For 9 crystals that contain silicon I computed the mean nearest-neighbour distance and density using r2SCAN as implemented in the unnamed plane-wave code. The values are collected below. The column with mean atomic mass is taken from the formula, not from any calculation.

| crystal | structure | mean nearest-neighbour distance (Å) | density (g/cm³) | mean atomic mass (u) |
|---|---|---|---|---|
| SiCO4 | P-6m2 | 1.4196 | 2.2 | 17 |
| SiGeO4 | P6_3 | 1.6295 | 2.8 | 27 |
| SiGeO4 | Pmmm | 1.8106 | 5.3 | 27 |
| ZrSiSnC | P3m1 | 2.2903 | 5.4 | 63 |
| Si4Ge5Sn2C | P3m1 | 2.3248 | 4.6 | 60 |
| Ti4Ni3RuSi4 | Pm | 2.4050 | 6.0 | 48 |
| Pt6SiGe2 | P-6 | 2.4641 | 16.3 | 149 |
| Pt2Si | antifluorite | 2.4668 | 15.0 | 139 |
| Ti2TaMoSi4 | Pmm2 | 2.6122 | 6.7 | 61 |

Crystals with a larger mean nearest-neighbour distance mostly have a higher density as well, though not without exceptions. Ti2TaMoSi4 does not fit this: its mean nearest-neighbour distance is larger than that of Pt6SiGe2 (2.6122 Å against 2.4641 Å), yet its density is lower (6.7 g/cm³ against 16.3 g/cm³). The mean nearest-neighbour distance ranges from 1.4196 Å for SiCO4 to 2.6122 Å for Ti2TaMoSi4.